**Crystals that contain nickel and their calculated densities of states near the Fermi level**

For 15 crystals that contain nickel, the table gives the densities of states near the Fermi level. These are calculated values, obtained with PW91 in VASP 6.6.1. We did not relax the structures with the same method: that step had already been done with PBEsol. We include the mean atomic mass for reference. It comes from the chemical formula, not from the calculations.

```json
[
  {"crystal": "NiRuSi4", "structure": "P4/mmm", "mean atomic mass (u)": 45, "DOS within 0.2 eV of the Fermi level (states/eV per atom)": 0.355},
  {"crystal": "LuNi2B2C", "structure": "I4/mmm", "mean atomic mass (u)": 54, "DOS within 0.2 eV of the Fermi level (states/eV per atom)": 0.487},
  {"crystal": "CrNi3", "structure": "P-6m2", "mean atomic mass (u)": 57, "DOS within 0.2 eV of the Fermi level (states/eV per atom)": 1.544},
  {"crystal": "CrNi3", "structure": "Fm-3m", "mean atomic mass (u)": 57, "DOS within 0.2 eV of the Fermi level (states/eV per atom)": 1.171},
  {"crystal": "CrNi3", "structure": "R-3m", "mean atomic mass (u)": 57, "DOS within 0.2 eV of the Fermi level (states/eV per atom)": 1.515},
  {"crystal": "FeCoNi2", "structure": "Cmmm", "mean atomic mass (u)": 58, "DOS within 0.2 eV of the Fermi level (states/eV per atom)": 0.845},
  {"crystal": "NiCu", "structure": "Pmmn", "mean atomic mass (u)": 61, "DOS within 0.2 eV of the Fermi level (states/eV per atom)": 0.958},
  {"crystal": "TiNiGe2", "structure": "Pmn2_1", "mean atomic mass (u)": 63, "DOS within 0.2 eV of the Fermi level (states/eV per atom)": 0.421},
  {"crystal": "Ni3Sn2O2", "structure": "R-3m", "mean atomic mass (u)": 64, "DOS within 0.2 eV of the Fermi level (states/eV per atom)": 0.417},
  {"crystal": "NiGe", "structure": "R-3m", "mean atomic mass (u)": 66, "DOS within 0.2 eV of the Fermi level (states/eV per atom)": 0.655},
  {"crystal": "Ni3Sn2S2", "structure": "R-3m", "mean atomic mass (u)": 68, "DOS within 0.2 eV of the Fermi level (states/eV per atom)": 0.490},
  {"crystal": "NiCu2Ag", "structure": "P2", "mean atomic mass (u)": 73, "DOS within 0.2 eV of the Fermi level (states/eV per atom)": 0.501},
  {"crystal": "LaZnNi", "structure": "P-62m", "mean atomic mass (u)": 88, "DOS within 0.2 eV of the Fermi level (states/eV per atom)": 0.721},
  {"crystal": "Ni3Sn2Te2", "structure": "R-3m", "mean atomic mass (u)": 96, "DOS within 0.2 eV of the Fermi level (states/eV per atom)": 0.663},
  {"crystal": "NiAg2Sn", "structure": "Pmn2_1", "mean atomic mass (u)": 98, "DOS within 0.2 eV of the Fermi level (states/eV per atom)": 0.443}
]
```

The density of states near the Fermi level is highest for CrNi3 (P-6m2), at 1.544 states/eV per atom, and lowest for NiRuSi4, at 0.355 states/eV per atom. Knowing the density of states near the Fermi level of a crystal in this table tells us little about its mean atomic mass. A similar density of states near the Fermi level does not guarantee a similar mean atomic mass. NiGe has 0.655 states/eV per atom and Ni3Sn2Te2 has 0.663 states/eV per atom, but their mean atomic masses are 66 u and 96 u. If we take the 3 crystals that contain chromium, their density of states near the Fermi level averages 1.410 states/eV per atom. For the rest of the table the average is 0.580 states/eV per atom.